Below are 10 crystals that contain iodine. Their band gaps were calculated using WC as implemented in GPAW. Relaxation of the structures had been done with r2SCAN ahead of these runs. Unlike the other columns, the mean atomic mass comes straight from the formula rather than from the calculations.

| crystal | structure | mean atomic mass (u) | band gap (eV) |
|---|---|---|---|
| BaIF | P4/nmm | 94 | 3.94 |
| LiIO3 | P6_3 | 36 | 3.65 |
| Ba2HI2F | P2_1/m | 91 | 3.41 |
| Sr2ICl3 | P-6m2 | 68 | 3.04 |
| BaHI | P4/nmm | 88 | 2.63 |
| CsPbI3 | Cmcm | 144 | 2.29 |
| TlPbI3 | Cmcm | 158 | 1.99 |
| Pd2Sb2PI | P2_1 | 102 | 0.00 |
| K2SnI6 | Fm-3m | 106 | 0.00 |
| Au4IN | I-4m2 | 155 | 0.00 |

Of the crystals listed, 3 contain barium. Their mean band gap is 3.33 eV, compared with 1.57 eV for the rest. In most cases a crystal with a larger band gap has a lower mean atomic mass. One exception is BaIF, whose band gap of 3.94 eV is larger than the 3.04 eV of Sr2ICl3, whilst its mean atomic mass, 94 u, is higher than 68 u.